## Table of surface energy and mean nearest-neighbour distance for films that contain gold

For 6 films that contain gold I have put together the surface energy and mean nearest-neighbour distance below. None of these numbers are measured. They come from PET-OMat-S calculations run in UPET.

```
crystal       crystal structure   film  surface energy (J/m²)  mean nearest-neighbour distance (Å)
LiAuO(100)               I4/mmm  9.2 Å                    1.7                                 1.99
Ca2AuN(110)                Cmcm  6.8 Å                    0.9                                 2.41
AuRuGe2(100)             Pmn2_1  7.3 Å                    1.1                                 2.44
TiCu2Au(110)             P4/mmm  4.5 Å                    1.3                                 2.56
MnAlAu2(110)            Heusler  9.0 Å                    0.9                                 2.74
Au3Bi(100)                 Pmmn  9.3 Å                    0.6                                 2.84
```

The mean nearest-neighbour distance is largest for Au3Bi(100) (2.84 Å) and smallest for LiAuO(100) (1.99 Å). The surface energy and the mean nearest-neighbour distance mostly move in opposite directions here, with a higher surface energy usually meaning a smaller mean nearest-neighbour distance. An example that does not fit is TiCu2Au(110), whose surface energy of 1.3 J/m² is higher than the 0.9 J/m² of Ca2AuN(110), while its mean nearest-neighbour distance, at 2.56 Å, is larger than the 2.41 Å of Ca2AuN(110).